Calculated maximum shift of a host atom and outward shift of the neighbours of silver vacancies

For 7 silver vacancies, the table lists maximum shift of a host atom and outward shift of the neighbours as calculated at the LDA level in the unnamed plane-wave code.

| crystal | crystal structure | defect | max. shift of a host atom (Å) | mean outward shift of neighbours (Å) |
|---|---|---|---|---|
| Ag2O | Pn-3m | Ag vacancy, cell of 47 atoms | 0.3 | -0.311 |
| Cu3Ag3Sn2 | Pmm2 | Ag vacancy (site 2 of 2), −0.75% biaxial strain in the (100) plane, cell of 31 atoms | 0.3 | -0.067 |
| GaAgO2 | P3m1 | Ag vacancy, cell of 35 atoms | 0.1 | -0.054 |
| Cu2AgSn | P2_1/m | Ag vacancy, cell of 31 atoms | 0.2 | -0.054 |
| LiAg2 | P2/m | Ag vacancy (next to 10 Ag and 2 Li), cell of 23 atoms | 0.1 | -0.044 |
| Ti2InAg | P4mm | Ag vacancy, cell of 31 atoms | 0.1 | -0.037 |
| TiAg | P4/nmm | Ag vacancy, cell of 31 atoms | 0.0 | -0.032 |

Crystals with a larger outward shift of the neighbours mostly have a smaller maximum shift of a host atom. Of all entries, the Ag vacancy in TiAg shows the largest outward shift of the neighbours (-0.032 Å) and the Ag vacancy in Ag2O the smallest (-0.311 Å).